Computed values of band gaps for crystals of space group P4/mmm that contain oxygen

For 7 crystals of space group P4/mmm that contain oxygen, the band gaps were computed at the SCAN level with VASP. The results are collected in the table. The calculations were performed on structures previously relaxed at the PBEsol level. Unlike the other values, the mean atomic mass follows from the chemical formula.

```
crystal    mean atomic mass (u)  band gap (eV)
La2HfCoO6                  61.1           0.00
TiAl2PbO6                  40.5           0.68
MgTiAl2O6                  22.2           0.61
WMoTe2O12                  45.4           0.60
WMoO6                      47.0           0.17
SrCaPb2O6                  63.8           0.00
CaTiAl2O6                  23.8           0.54
```

The 3 crystals that contain titanium have a mean band gap of 0.61 eV, the others one of 0.19 eV. The band gap is mostly smaller where the mean atomic mass is higher. An exception is formed by TiAl2PbO6 and MgTiAl2O6: the mean atomic mass of TiAl2PbO6 (40.5 u) is higher than that of MgTiAl2O6 (22.2 u), yet its band gap (0.68 eV) is larger than that of MgTiAl2O6 (0.61 eV).